Crystals that contain ruthenium, calculated volume per atom and density of states near the Fermi level

This table holds calculated volume per atom and density of states near the Fermi level for 8 crystals that contain ruthenium. The method was PBEsol, and the program was VASP 6.6.1.

```
crystal        structure  volume per atom (Å³)  DOS within 0.2 eV of the Fermi level (states/eV per atom)
ZrRuAs             P-62m                16.098                                                      0.639
AlRu3              Fm-3m                13.598                                                      0.965
TiNbAl2Ru4          Pmm2                14.357                                                      0.710
AlGaNi2Cu2Ru2       P4mm                12.095                                                      1.004
RuN                P-62m                10.462                                                      0.927
Sr2RuS2O2           Imm2                17.758                                                      0.434
ZrRuSi             P-62m                15.591                                                      0.440
SrZrRuPbO6          Pmmm                12.993                                                      0.452
```

In most cases, where the volume per atom is larger, the density of states near the Fermi level is lower. Not all pairs follow the trend. TiNbAl2Ru4 has a larger volume per atom than SrZrRuPbO6 (14.357 Å³ vs. 12.993 Å³). Its density of states near the Fermi level is higher, though: 0.710 states/eV per atom vs. 0.452 states/eV per atom.